## Calculated formation energy, minimum optical phonon frequency, minimum direct gap and lattice parameter a of crystals of space group P31m that contain nitrogen

The table below lists the formation energy, minimum optical phonon frequency, minimum direct gap and lattice parameter a of 7 crystals of space group P31m that contain nitrogen. All values were calculated with PBE in VASP.

| crystal | formation energy (eV/atom) | min. optical phonon at Γ (cm⁻¹) | minimum direct gap (eV) | a (Å) |
|---|---|---|---|---|
| AlB5N6 | −1.10 | 384 | 5.16 | 4.61 |
| Al5GaN6 | −1.25 | 202 | 3.62 | 5.44 |
| Al5InN6 | −1.14 | 169 | 2.93 | 5.54 |
| AlGa5N6 | −0.62 | 144 | 2.09 | 5.55 |
| Al3Ga2InN6 | −0.81 | 155 | 2.02 | 5.59 |
| Al2In3BN6 | −0.29 | 137 | 0.78 | 5.62 |
| Sc5AlN6 | −1.68 | 209 | 0.75 | 6.33 |

AlB5N6 has the highest minimum optical phonon frequency in the table (384 cm⁻¹), and Al2In3BN6 the lowest (137 cm⁻¹). The formation energy and the minimum optical phonon frequency tend to move in opposite directions here: a higher formation energy usually comes with a lower minimum optical phonon frequency.

Compare AlB5N6 with Al5GaN6. Although AlB5N6 has the higher formation energy (−1.10 eV/atom versus −1.25 eV/atom), its minimum optical phonon frequency of 384 cm⁻¹ is higher than the 202 cm⁻¹ of Al5GaN6. The 3 crystals that contain indium have a mean minimum optical phonon frequency of 154 cm⁻¹, compared with 235 cm⁻¹ for the others.